The table lists the defect formation energy, maximum shift of a host atom and outward shift of the neighbours of 9 point defects in crystals that contain molybdenum, calculated with MACE-MPA-0 in MACE.

```
crystal   crystal structure                                                                                defect  defect formation energy (eV)  max. shift of a host atom (Å)  mean outward shift of neighbours (Å)
MnAl2Mo3               P4mm                                                          Mn vacancy, cell of 23 atoms                           2.0                           0.06                                   0.0
Mo3Si5Ge               Fmm2                            Si vacancy (next to 3 Ge, 5 Mo and 2 Si), cell of 26 atoms                           1.9                           0.15                                   0.0
MoGe2                  Pnma                                                          Mo vacancy, cell of 23 atoms                           1.7                           0.15                                   0.0
ScTaMo4               F-43m                                                   Mo-on-Sc antisite, cell of 24 atoms                           1.5                           0.04                                   0.0
TiMo3N4               P-6m2  Mo vacancy (site 1 of 2), +1.5% biaxial strain in the (0001) plane, cell of 31 atoms                           1.0                           0.17                                   0.1
W2MoSi6                C222                                                    W-on-Mo antisite, cell of 36 atoms                           0.5                           0.01                                   0.0
WMoN2                 P-6m2                                                    W-on-Mo antisite, cell of 36 atoms                           0.3                           0.01                                   0.0
WMo                    Imma                                                    W-on-Mo antisite, cell of 36 atoms                           0.0                           0.00                                   0.0
CoMoSi         half-Heusler                                                   Si-on-Mo antisite, cell of 24 atoms                          −0.1                           0.02                                   0.0
```

The defect formation energy is highest for the Mn vacancy in MnAl2Mo3, at 2.0 eV, and lowest for the Si-on-Mo antisite in CoMoSi, at −0.1 eV. Crystals with a higher defect formation energy mostly have a larger maximum shift of a host atom as well. The Mn vacancy in MnAl2Mo3 and the Mo vacancy in TiMo3N4 run counter to this tendency. The defect formation energy of the Mn vacancy in MnAl2Mo3 (2.0 eV) exceeds that of the Mo vacancy in TiMo3N4 (1.0 eV), whereas the maximum shift of a host atom of the Mn vacancy in MnAl2Mo3 (0.06 Å) is smaller than that of the Mo vacancy in TiMo3N4 (0.17 Å). Averaged over the 3 crystals that contain tungsten, the defect formation energy is 0.3 eV. For the rest it is 1.3 eV.

Defect energies are given for neutral defects, with atoms exchanged with the pure elements.